I calculated mean nearest-neighbour distance and surface energy for 12 films that contain indium with PET-OMAD-S, using UPET. The results are collected in the table below.

| crystal | crystal structure | film | mean nearest-neighbour distance (Å) | surface energy (J/m²) |
|---|---|---|---|---|
| Ga2In3As2P3(100) | Imm2 | 4.1 Å | 2.43 | 0.6 |
| InTe(010) | C2/m | 8.8 Å | 2.85 | 0.2 |
| AlIn2Sb2P(010) | Cm | 8.8 Å | 2.52 | 0.5 |
| In3SbPN(11-20) | P3m1 | 6.1 Å | 2.38 | 0.4 |
| Sc2Al2InN5(110) | C2/m | 5.9 Å | 1.93 | 2.1 |
| Ga2InN3(100) | Cmc2_1 | 14.9 Å | 1.95 | 1.7 |
| Al2InSb3(010) | Imm2 | 6.7 Å | 2.68 | 0.6 |
| In3AsN2(100) | Imm2 | 5.6 Å | 2.19 | 0.9 |
| KGa2In2(100) | I4/mmm | 4.6 Å | 2.79 | 0.5 |
| InBi(100) | P4/nmm | 9.7 Å | 3.15 | 0.4 |
| Al2In3As4N(010) | R3m | 4.0 Å | 2.35 | 0.5 |
| In2Ge(110) | antifluorite | 9.5 Å | 2.90 | 0.4 |

Of all the crystals, InBi(100) has the largest mean nearest-neighbour distance, at 3.15 Å, and Sc2Al2InN5(110) has the smallest, at 1.93 Å. As a rule, the surface energy is lower where the mean nearest-neighbour distance is larger, though not in every case. An exception is Al2InSb3(010): its mean nearest-neighbour distance (2.68 Å) is larger than that of In3SbPN(11-20) (2.38 Å), yet its surface energy (0.6 J/m²) is higher than that of In3SbPN(11-20) (0.4 J/m²).